Calculated minimum direct gap, ionisation energy and electron affinity for films that contain oxygen

Here we have 10 films that contain oxygen, and for each one the minimum direct gap, ionisation energy and electron affinity were calculated with LDA, using SIESTA. The starting point is a set of structures relaxed with r2SCAN, a different method from the one behind these results.

| crystal | crystal structure | film | minimum direct gap (eV) | ionisation energy (eV) | electron affinity (eV) |
|---|---|---|---|---|---|
| ScInO3(11-20) | R3m | 3.4 Å | 2.089 | 5.9 | 3.76 |
| Ge2N2O(110) | Cmc2_1 | 9.8 Å | 2.191 | 6.7 | 4.68 |
| Sr2HfSnO6(100) | I4/m | 8.5 Å | 2.435 | 6.1 | 3.64 |
| Zn2SiO4(010) | Pbam | 14.0 Å | 2.248 | 5.8 | 3.52 |
| SiO2(100) | rutile | 10.5 Å | 4.651 | 8.8 | 4.13 |
| In2O3(001) | C2/m | 19.8 Å | 0.656 | 6.7 | 6.13 |
| ZnCdO2(010) | Cm | 8.5 Å | 0.845 | 6.1 | 5.25 |
| YAuO2(10-10) | P6_3/mmc | 9.2 Å | 2.752 | 5.6 | 2.90 |
| KNa2AsO4(100) | I-42m | 8.6 Å | 3.108 | 6.2 | 3.13 |
| Nb2O5(010) | Pmmn | 19.3 Å | 1.745 | 6.0 | 4.91 |

On the whole, the larger the minimum direct gap, the smaller the electron affinity, as a rule rather than without fail. Compare SiO2(100) with Zn2SiO4(010). The minimum direct gap is larger for SiO2(100) (4.651 eV against 2.248 eV), but the electron affinity of SiO2(100) is larger (4.13 eV against 3.52 eV). Of all the crystals here, the minimum direct gap is largest for SiO2(100) (4.651 eV) and smallest for In2O3(001) (0.656 eV).